Calculated volume per atom and density of crystals of space group Cm that contain nitrogen

Listed here are 15 crystals of space group Cm that contain nitrogen together with their volume per atom and density, each value having been calculated at the PET-OMAD-S level in UPET 0.3.1.

\begin{tabular}{lrr}
\hline
crystal & volume per atom (Å³) & density (g/cm³) \\
\hline
Al4Ga3InN8 & 11.40 & 4.95 \\
AlInBN3 & 10.63 & 5.07 \\
Zr3Hf3SiC2N3 & 13.11 & 9.54 \\
HfZnAl4N6 & 11.31 & 5.33 \\
AlB5Sb2N4 & 13.64 & 3.86 \\
GaAl3N4 & 10.70 & 4.01 \\
AlGa6InN8 & 11.75 & 5.94 \\
Al7GaN8 & 10.58 & 3.64 \\
Ga6As4PN & 20.06 & 5.26 \\
Al6As2PN3 & 15.28 & 3.48 \\
SiGeN2O & 12.81 & 3.75 \\
YScB4N6 & 8.09 & 4.47 \\
Al2In3BN6 & 11.98 & 5.70 \\
Al2Ga3BN6 & 10.11 & 4.90 \\
YGaInN3 & 14.66 & 5.95 \\
\hline
\end{tabular}

The values of the density and the volume per atom vary independently of each other in this table, as far as can be seen. Dividing the mean atomic mass, in u, by the volume per atom, in Å³, and multiplying by 1.6605 yields the density in g/cm³. With densities of 5.33 g/cm³ and 5.26 g/cm³, HfZnAl4N6 and Ga6As4PN are almost alike in this respect, whereas their volumes per atom, 11.31 Å³ and 20.06 Å³, are clearly apart. At the upper end of the range of volumes per atom stands Ga6As4PN with 20.06 Å³, and at the lower end YScB4N6 with 8.09 Å³. The calculations say nothing about whether all of these crystals can be prepared, and some of them have so far existed only on paper.